On the minimum direct gaps of crystals of two elements

For 10 crystals of two elements, minimum direct gaps were calculated with RPBE in VASP and are tabulated below. Relaxation of the structures was done earlier with PBEsol. Unlike the other columns, the mean atomic mass follows from the formula alone.

| crystal | structure | minimum direct gap (eV) | mean atomic mass (u) |
|---|---|---|---|
| PtP2 | Pa-3 | 1.59 | 85.68 |
| In2S3 | R-3c | 0.94 | 65.16 |
| GaAs | zinc blende | 0.50 | 72.32 |
| Si3N4 | P31c | 4.83 | 20.04 |
| AlN | wurtzite | 4.22 | 20.49 |
| BN | zinc blende | 8.91 | 12.41 |
| TiO2 | P4_2/mnm | 1.86 | 26.62 |
| ZrO2 | I4_1/amd | 4.24 | 41.07 |
| PbCl2 | fluorite | 4.17 | 92.70 |
| AlAs | zinc blende | 2.09 | 50.95 |

Broadly, a crystal with a higher mean atomic mass has a smaller minimum direct gap. Compared with In2S3, PbCl2 has a higher mean atomic mass (92.70 u, 65.16 u) and still a larger minimum direct gap (4.17 eV, 0.94 eV). For the 3 entries that contain nitrogen, the mean minimum direct gap comes to 5.99 eV, compared with 2.20 eV for the rest.